## Crystals that contain europium: computed net spin moments per atom

I calculated the net spin moments per atom of 10 crystals that contain europium with HSE06 in VASP. The results are in the table. These values rest on structures relaxed with PBE. The mean atomic mass is not an output of the calculations but is fixed by the formula.

| crystal | structure | mean atomic mass (u) | net moment per atom (μB) |
|---|---|---|---|
| EuCO3 | R3m | 42.39 | 1.40 |
| EuTiO3 | cubic perovskite | 49.56 | 1.40 |
| BaEuAl8 | Cmmm | 50.51 | 0.73 |
| EuGeN2 | P3m1 | 63.15 | 1.65 |
| EuSnN2 | P3m1 | 74.67 | 1.65 |
| EuO | rock salt | 83.98 | 3.50 |
| EuS | rock salt | 92.01 | 3.50 |
| EuAgAs | P6_3/mmc | 111.58 | 2.33 |
| EuSe | rock salt | 115.47 | 3.49 |
| Eu2TeS | P4/mmm | 115.90 | 3.50 |

EuO and EuSe have nearly the same net spin moment per atom (3.50 μB and 3.49 μB) but clearly different mean atomic masses (83.98 u and 115.47 u). On the whole, the mean atomic mass is higher where the net spin moment per atom is larger. Compare EuO with EuAgAs: net spin moment per atom 3.50 μB against 2.33 μB, mean atomic mass 83.98 u against 111.58 u. The net spin moment per atom of EuO is larger, and still its mean atomic mass is lower.